Here are 13 crystals of space group P4mm. For each I give the density, minimum direct gap and mean nearest-neighbour distance as I calculated them at the PBEsol level with Quantum ESPRESSO 7.5.

| crystal | density (g/cm³) | minimum direct gap (eV) | mean nearest-neighbour distance (Å) |
|---|---|---|---|
| NaAsPI | 3.7 | 1.24 | 2.591 |
| Mg2Ag2CS | 4.9 | 0.36 | 2.227 |
| Sr2ZrSnO6 | 5.8 | 3.00 | 2.205 |
| Sc2GaInN4 | 6.1 | 0.46 | 2.155 |
| BaSrZrTiO6 | 5.8 | 2.30 | 2.140 |
| Ba2HfTiO6 | 7.3 | 2.53 | 2.134 |
| KNbO3 | 4.7 | 2.43 | 2.096 |
| BaTi2PbO6 | 7.1 | 2.15 | 2.066 |
| BaCaTi2O6 | 5.1 | 2.33 | 2.054 |
| NaNbO3 | 4.4 | 2.59 | 2.041 |
| CaTiO3 | 3.9 | 2.89 | 1.969 |
| LiNbO3 | 4.0 | 2.62 | 1.924 |
| MgTiO3 | 3.3 | 3.19 | 1.876 |

As far as I can see, mean nearest-neighbour distance tends to drop as minimum direct gap rises in this set. Compare Sr2ZrSnO6 with BaCaTi2O6. The minimum direct gap of Sr2ZrSnO6 is 3.00 eV, that of BaCaTi2O6 2.33 eV, but the mean nearest-neighbour distance of Sr2ZrSnO6, 2.205 Å, is larger than that of BaCaTi2O6, 2.054 Å.